For 14 films with (001) faces, the net spin moment per atom and mean nearest-neighbour distance were computed with PBEsol using VASP, and the results are given in the table.

| crystal | crystal structure | film | net moment per atom (μB) | mean nearest-neighbour distance (Å) |
|---|---|---|---|---|
| Fe(001) | fcc | 3.6 Å | 2.644 | 2.406 |
| MnO(001) | – | 11 Å, Mn at the surface | 2.352 | 2.170 |
| MnFe2Se3(001) | – | 8 Å, Fe at the surface | 1.844 | 2.505 |
| MnFe2(001) | Fmmm | 5.9 Å | 1.708 | 2.370 |
| Co(001) | – | 9 Å, Co at the surface | 1.699 | 2.415 |
| MnAu2(001) | I4/mmm | 12.9 Å | 1.377 | 2.739 |
| CoPt(001) | C2/m | 4.4 Å | 1.230 | 2.504 |
| Fe2C(001) | Pnnm | 7.0 Å | 1.147 | 1.869 |
| Co3Cu2(001) | – | 9 Å, Cu at the surface | 0.949 | 2.444 |
| Ni(001) | fcc | 3.5 Å | 0.698 | 2.367 |
| Ni4Pd(001) | C2/m | 10.6 Å | 0.603 | 2.428 |
| Na2CdFeAs2(001) | P-4m2 | 7.2 Å | 0.587 | 2.779 |
| NiPd3(001) | C2/c | 4.4 Å | 0.484 | 2.549 |
| MoO2(001) | P4_2/mnm | 4.7 Å | 0.000 | 1.867 |

Values of the net spin moment per atom extend from 2.644 μB in the case of Fe(001) to 0.000 μB in the case of MoO2(001). The net spin moment per atom and the mean nearest-neighbour distance of these crystals show no evident connection. Taken as a group, the 3 crystals that contain nickel average 0.595 μB in net spin moment per atom. The others average 1.412 μB.